Crystals of space group P-1 that contain oxygen: density, lattice parameter b and volume per atom

This section collects density, lattice parameter b and volume per atom for 10 crystals of space group P-1 that contain oxygen. The values are results of PET-MAD-S 1.6 calculations carried out with UPET. The mean atomic mass requires no calculation of the crystal. It is obtained from the formula alone.

| crystal | mean atomic mass (u) | density (g/cm³) | b (Å) | volume per atom (Å³) |
|---|---|---|---|---|
| LuNb4AgO12 | 47.03 | 4.51 | 7.2673 | 17.312 |
| LuV4AgO12 | 37.70 | 4.21 | 7.1042 | 14.861 |
| LuTa4AgO12 | 66.59 | 8.18 | 6.9825 | 13.517 |
| TaVCdO6 | 48.92 | 6.48 | 6.9027 | 12.541 |
| V2O5 | 25.98 | 3.27 | 6.5275 | 13.175 |
| Na4SnO4 | 30.52 | 3.42 | 5.8598 | 14.820 |
| Ta2NbWO8 | 63.89 | 9.16 | 5.6476 | 11.578 |
| TiNbSbO6 | 39.84 | 5.37 | 5.5263 | 12.317 |
| HfSiGeSnO8 | 43.83 | 7.01 | 5.4450 | 10.382 |
| HfWSiGeO8 | 49.25 | 8.08 | 5.4088 | 10.122 |

There is a general tendency for the volume per atom to be larger in crystals whose lattice parameter b is larger. Not every pair follows the rule. For TaVCdO6 the lattice parameter b is 6.9027 Å and for Na4SnO4 it is 5.8598 Å, yet the volume per atom of TaVCdO6 (12.541 Å³) is smaller than that of Na4SnO4 (14.820 Å³). The 3 crystals that contain lutetium have a mean lattice parameter b of 7.1180 Å, the others one of 5.9025 Å.